Mean nearest-neighbour distance, formation energy and density in a set of crystals of four elements

This table covers mean nearest-neighbour distance, formation energy and density for 9 crystals of four elements. The numbers come from calculations. They were run in VASP 6.6.1 with PBE+D3(BJ). The mean atomic mass is known from the formula alone. The calculations do not produce it.

\begin{tabular}{lrrrr}
\hline
crystal & mean nearest-neighbour distance (Å) & mean atomic mass (u) & formation energy (eV/atom) & density (g/cm³) \\
\hline
BiSbSe2I2 (Pmc2\_1) & 2.87 & 123.75 & -0.5273 & 6.559 \\
Zr4TeSe6S (Pm) & 2.66 & 83.20 & -1.1761 & 5.592 \\
Mg2ZnCdCl8 (P-1) & 2.50 & 42.50 & -1.5796 & 3.118 \\
BaHg2SnO5 (P3m1) & 2.34 & 81.91 & -0.9531 & 9.095 \\
NbW3Te4Se4 (Pm) & 2.61 & 122.56 & -0.3634 & 9.110 \\
Ta2AlBiSe8 (P2) & 2.57 & 102.47 & -0.5821 & 7.139 \\
ZrHfSe2S2 (Cm) & 2.58 & 81.96 & -1.5089 & 5.924 \\
SiGeN2O (Cc) & 1.71 & 28.95 & -1.1150 & 3.709 \\
ZrSnTeSe3 (P3m1) & 2.74 & 95.74 & -0.7406 & 6.097 \\
\hline
\end{tabular}

A larger mean nearest-neighbour distance mostly goes with a higher mean atomic mass. The link is not strict. Not every pair fits. Zr4TeSe6S has the larger mean nearest-neighbour distance, 2.66 Å compared with 2.57 Å for Ta2AlBiSe8. Its mean atomic mass, 83.20 u, is lower than the 102.47 u of Ta2AlBiSe8. NbW3Te4Se4 and ZrHfSe2S2 are close in mean nearest-neighbour distance, with 2.61 Å and 2.58 Å. They differ clearly in mean atomic mass. The values are 122.56 u and 81.96 u.